For 8 films with (100) faces, the table gives the electron affinity, band gap and ionisation energy as calculated with vdW-DF in SIESTA 5.4.2. The crystal structures had been relaxed with PBEsol beforehand.

```
crystal           crystal structure              film  electron affinity (eV)  band gap (eV)  ionisation energy (eV)
Si2Sn(100)                     Imma   8.1 Å, H-capped                   3.800           0.89                     4.7
Pb5Te2Se3(100)                 C2/m             6.4 Å                   3.734           0.85                     4.6
GaIn2As3(100)                 I-4m2             8.4 Å                   3.877           0.99                     4.9
MgCd4Te3Se2(100)              I-4m2             4.5 Å                   3.236           2.08                     5.3
MgSiO3(100)                    C2/m            18.5 Å                   3.143           4.69                     7.8
SiGeO4(100)                    P2_1             4.4 Å                   4.257           4.14                     8.4
Sr2ZrTiO6(100)                 I4/m            11.2 Å                   2.913           3.05                     6.0
SiGe4(100)                     C2/m  17.2 Å, H-capped                   3.764           0.83                     4.6
```

Crystals with a higher ionisation energy mostly have a larger band gap as well. Compare SiGeO4(100) with MgSiO3(100): the ionisation energy is 8.4 eV and 7.8 eV, so SiGeO4(100) has the higher ionisation energy. The band gap of SiGeO4(100) (4.14 eV) is nevertheless smaller than that of MgSiO3(100) (4.69 eV). Of the crystals in the table, 3 contain oxygen. Their mean band gap is 3.96 eV, against 1.13 eV for the remaining ones. In the table, MgSiO3(100) has the largest band gap, at 4.69 eV, and SiGe4(100) has the smallest band gap, at 0.83 eV.